**Maximum shift of a host atom and defect formation energy of ruthenium vacancies**

Listed are 13 ruthenium vacancies together with their maximum shift of a host atom and defect formation energy. The values were calculated in UPET with PET-OMat-S.

| crystal | crystal structure | defect | max. shift of a host atom (Å) | defect formation energy (eV) |
|---|---|---|---|---|
| AlCuRu | half-Heusler | Ru vacancy, cell of 23 atoms | 0.802 | -1.0 |
| AlRu | CsCl type | Ru vacancy, cell of 31 atoms | 0.030 | 0.1 |
| RuSi | P2_13 | Ru vacancy, cell of 31 atoms | 0.174 | 0.2 |
| RuSe2 | Pa-3 | Ru vacancy, cell of 23 atoms | 0.048 | 0.5 |
| Ru2Si | Pnma | Ru vacancy (site 2 of 2), cell of 23 atoms | 0.124 | 1.6 |
| PdRuSi4 | R-3m | Ru vacancy, cell of 23 atoms | 1.407 | 1.7 |
| FeRuS4 | P2/m | Ru vacancy, +1.5% biaxial strain in the (010) plane, cell of 23 atoms | 0.071 | 2.0 |
| PtRu5 | P-6m2 | Ru vacancy (site 1 of 3), +1.5% biaxial strain in the (0001) plane, cell of 23 atoms | 0.071 | 2.2 |
| NiRuSi2 | Pmn2_1 | Ru vacancy, cell of 31 atoms | 0.179 | 2.4 |
| ThRu3B2 | P6/mmm | Ru vacancy, cell of 35 atoms | 0.202 | 2.4 |
| Ru | hcp | Ru vacancy, cell of 35 atoms | 0.035 | 2.8 |
| Nb7Ru | I4/mmm | Ru vacancy, cell of 31 atoms | 0.019 | 2.9 |
| Ba3CaRu2O9 | P6_3/mmc | Ru vacancy, cell of 29 atoms | 0.567 | 7.3 |

Of all entries, the defect formation energy is highest for the Ru vacancy in Ba3CaRu2O9 and lowest for the Ru vacancy in AlCuRu, the values being 7.3 eV and -1.0 eV respectively. No consistent relation between the defect formation energy and the maximum shift of a host atom can be seen in these data. These are neutral defects. Their energies are referenced to atoms exchanged with the pure elements.